Table of calculated work function and density of states near the Fermi level: films with (110) faces

Listed below are the work function and density of states near the Fermi level of 8 films with (110) faces, as calculated with PBE in SIESTA. Prior to these calculations, the structures were relaxed with PBEsol.

```
crystal         crystal structure                    film  work function (eV)  DOS within 0.2 eV of the Fermi level (states/eV per atom)
Ti2SnBrN3(110)             P4/mmm                   8.6 Å               4.163                                                      0.280
TaC(110)              zinc blende                  15.3 Å               3.832                                                      0.355
CaAlPd2(110)                    –  9 Å, Ca at the surface               1.626                                                      0.435
CoSi2(110)               fluorite                   3.8 Å               4.574                                                      0.638
TiAlCoNi(110)                P4mm                   8.3 Å               4.023                                                      0.728
TiSi(110)               rock salt                  10.7 Å               4.210                                                      0.759
CoRu(110)                  P4/mmm                   7.2 Å               4.638                                                      1.536
Ti(110)                       fcc                  22.9 Å               2.636                                                      1.597
```

For the crystals considered here, density of states near the Fermi level and work function vary largely independently of each other. Values of the work function range from 1.626 eV for CaAlPd2(110) to 4.638 eV for CoRu(110). A mean work function of 4.412 eV is obtained for the 3 crystals that contain cobalt, and one of 3.293 eV for the rest.